**Calculated maximum atomic spin moment and Fermi velocity for crystals with the rock-salt structure**

The table lists maximum atomic spin moment and Fermi velocity for 12 crystals with the rock-salt structure, all calculated with PBEsol in FLEUR. The geometries used here come from an earlier relaxation with PBE.

\begin{tabular}{lrr}
\hline
crystal & max. spin moment of an atom (μB) & mean Fermi velocity (×10⁵ m/s) \\
\hline
TbTe & 5.6 & 0.537 \\
EuO & 6.7 & 1.386 \\
EuTe & 6.8 & 1.513 \\
NdO & 3.4 & 0.769 \\
TbO & 5.7 & 0.808 \\
TbSe & 5.6 & 0.575 \\
VN & 0.0 & 4.344 \\
SmO & 5.6 & 0.557 \\
TbN & 6.0 & 0.674 \\
TbS & 5.7 & 0.620 \\
CoO & 2.6 & 1.109 \\
EuSe & 6.8 & 1.482 \\
\hline
\end{tabular}

The 3 crystals that contain europium have a mean maximum atomic spin moment of 6.8 μB, against 4.5 μB for the rest. Knowing the maximum atomic spin moment of a crystal here says little about its Fermi velocity.